### Computed band gap, density and mean nearest-neighbour distance for crystals that contain germanium

Using Quantum ESPRESSO at the PBEsol+U level, we obtained the band gap, density and mean nearest-neighbour distance of 7 crystals that contain germanium, as listed below.

\begin{tabular}{lrrrr}
\hline
crystal & structure & band gap (eV) & density (g/cm³) & mean nearest-neighbour distance (Å) \\
\hline
TiGeO4 & F-43m & 4.51 & 2.2 & 1.75 \\
HfTi2GeO8 & P3 & 3.85 & 2.7 & 1.79 \\
TiGeO4 & P321 & 3.78 & 2.6 & 1.77 \\
SiGeO4 & Cmmm & 3.07 & 5.3 & 1.81 \\
LaTaGe2O8 & I-4m2 & 3.02 & 6.5 & 1.84 \\
GeO2 & Fd-3m & 2.86 & 2.8 & 1.72 \\
GeO2 & I4\_1/amd & 2.39 & 5.5 & 1.88 \\
\hline
\end{tabular}

- There is a clear tendency for the band gap to be smaller in crystals whose density is higher.
- For HfTi2GeO8 and TiGeO4 (P321), the trend does not hold: the density is 2.7 g/cm³ for HfTi2GeO8 and 2.6 g/cm³ for TiGeO4 (P321), whereas the band gap is 3.85 eV and 3.78 eV, respectively, so the band gap of HfTi2GeO8 is larger.
- A mean band gap of 4.05 eV is found for the 3 crystals that contain titanium, and one of 2.83 eV for all others.